The table lists band gaps for 9 crystals of space group R3m, calculated with TPSS in VASP 6.6.1. These calculations start from structures relaxed with PBE+D3(BJ). Mean atomic mass is not a calculated result. It follows from the formula.

```
crystal	band gap (eV)	mean atomic mass (u)
NaHS	3.58	18.69
Mg2PbI6	2.56	113.02
InSbS3	0.78	66.55
MoSe2	0.71	84.63
In2SeS	0.69	85.17
InSbSe3	0.39	94.70
InCuNF	0.00	52.84
SnSeS	0.00	76.58
InSbTe3	0.00	123.88
```

In the series InSbS3 0.78 eV, InSbSe3 0.39 eV, InSbTe3 0.00 eV, each step down the group gives a lower value of band gap. The table gives no clear connection between band gap and mean atomic mass. Mean band gap: 0.37 eV for the 5 crystals that contain indium, 1.71 eV for the rest.